# A comparison of defect formation energy and gap between filled and empty levels across point defects in crystals that contain carbon

For 12 point defects in crystals that contain carbon, the defect formation energy and gap between filled and empty levels were calculated with PBE, using Quantum ESPRESSO, and the results are collected in the following table.

```
crystal   crystal structure                                            defect  defect formation energy (eV)  gap between filled and empty levels (eV)
Na2CO3                 C2/m         O vacancy (site 1 of 2), cell of 35 atoms                           4.5                                      2.94
CaCN2                  R-3m                  O interstitial, cell of 33 atoms                           0.6                                      2.72
MgCO3                  R-3c                 Li interstitial, cell of 41 atoms                           1.5                                      1.32
ZrSi5C6                  R3  Si-on-C antisite (site 2 of 4), cell of 24 atoms                           3.1                                      0.89
CaPbB4C4               I422               Ca-on-Pb antisite, cell of 40 atoms                          −3.7                                      0.46
LiC                    Immm                Li-on-C antisite, cell of 32 atoms                           4.0                                      0.38
Si3Pb2C5                 C2         C vacancy (site 2 of 3), cell of 29 atoms                           1.0                                      0.16
SiC                    P3m1         C vacancy (site 2 of 3), cell of 23 atoms                           2.9                                      0.00
CaSc2CO2             I4/mmm                      Ca vacancy, cell of 29 atoms                           2.9                                      0.00
SrC2                 I4/mmm                  H interstitial, cell of 25 atoms                           0.6                                      0.00
ZrSiC2                 P3m1        Zr vacancy (site 2 of 3), cell of 35 atoms                           7.5                                      0.00
Si4GeC5                  Cm         C vacancy (site 3 of 5), cell of 29 atoms                           4.3                                      0.00
```

The table offers no clear connection between the defect formation energy of a crystal and its gap between filled and empty levels. These defects are neutral. In each case the energy is for atoms exchanged with the pure elements.